Calculated basal-plane Drude plasma energy and volume per atom for crystals of space group I4/mmm that contain nickel

What follows is a table of 10 crystals of space group I4/mmm that contain nickel, each given with its basal-plane Drude plasma energy and volume per atom. None of these figures was measured: they come from calculations with PBE, carried out in VASP 6.6.1.

```
crystal,basal-plane Drude plasma energy (eV),volume per atom (Å³)
YNi2B2C,4.7,10.894
VNi3,3.8,11.230
NiCuIr2,5.6,13.070
Ni2PdPt,6.1,13.298
ScNi2Si2,4.3,14.015
LuNi2Si2,4.5,14.613
LuGa2Ni2C,3.9,14.966
CaNi2Si2,5.3,15.470
NiAg3,5.3,16.007
AlNi2Se2,4.3,17.696
```

Of all the entries, AlNi2Se2 shows the largest volume per atom and YNi2B2C the smallest: 17.696 Å³ against 10.894 Å³. Knowing the volume per atom of one of these crystals says little about its basal-plane Drude plasma energy.